Below you will find 6 films with (110) faces, each with its ionisation energy, band gap and electron affinity. These numbers were calculated, not measured: the method is PBE+D3, and the program is GPAW. Before these calculations, the crystal structures had been relaxed with a different method, r2SCAN.

\begin{tabular}{lrrrrr}
\hline
crystal & crystal structure & film & ionisation energy (eV) & band gap (eV) & electron affinity (eV) \\
\hline
SiGeO4(110) & C222\_1 & 14.9 Å & 8.2 & 4.309 & 3.9 \\
SiO2(110) & rutile & 11.9 Å & 7.8 & 3.967 & 3.9 \\
AgGaS2(110) & I-42d & 4.1 Å & 6.3 & 2.602 & 3.7 \\
AlN(110) & zinc blende & 6.2 Å & 5.7 & 2.529 & 3.1 \\
MgSnAs2(110) & I-42d & 8.6 Å & 5.1 & 0.887 & 4.2 \\
InAs(110) & zinc blende & 8.6 Å & 4.8 & 0.942 & 3.9 \\
\hline
\end{tabular}

Of all the crystals in the table, SiGeO4(110) has the largest band gap, 4.309 eV, and MgSnAs2(110) has the smallest, 0.887 eV. There is a tendency here: a larger band gap usually goes along with a higher ionisation energy. InAs(110) and MgSnAs2(110) go against this. With 0.942 eV, InAs(110) has the larger band gap (for MgSnAs2(110) it is 0.887 eV), but the ionisation energy of InAs(110), 4.8 eV, is lower than that of MgSnAs2(110), 5.1 eV.